**Calculated band gaps of crystals of two elements**

For 16 crystals of two elements we calculated the band gaps with HSE06+D3(BJ), using VASP 6.6.1. The results are collected in the table below. Prior to these calculations, all structures were relaxed with PBEsol. Mean atomic masses were computed from the chemical formulae and do not depend on the calculations.

```
crystal             mean atomic mass (u)  band gap (eV)
ZnTe (NiAs type)                    96.5           0.00
GaSb (CsCl type)                    95.7           0.00
Sn3As4 (P6_3/m)                     93.7           0.00
CdS (zinc blende)                   72.2           2.20
BeTe (NiAs type)                    68.3           0.00
BeTe (zinc blende)                  68.3           2.61
SnC (zinc blende)                   65.4           1.70
In2O3 (P3_121)                      55.5           1.71
AlAs (P6_3/mmc)                     51.0           0.00
Ge5C3 (P-43m)                       49.9           0.00
ZnS (zinc blende)                   48.7           3.48
GeO2 (rutile)                       34.9           3.54
AlP (wurtzite)                      29.0           2.68
Na3P (P6_3/mmc)                     25.0           1.13
MgF2 (rutile)                       20.8           9.33
SiC (R3m)                           20.0           2.90
```

A larger band gap is, on the whole, accompanied by a lower mean atomic mass. CdS and Ge5C3 depart from this pattern: with 2.20 eV against 0.00 eV, CdS has the larger band gap, yet its mean atomic mass of 72.2 u is higher than the 49.9 u found for Ge5C3.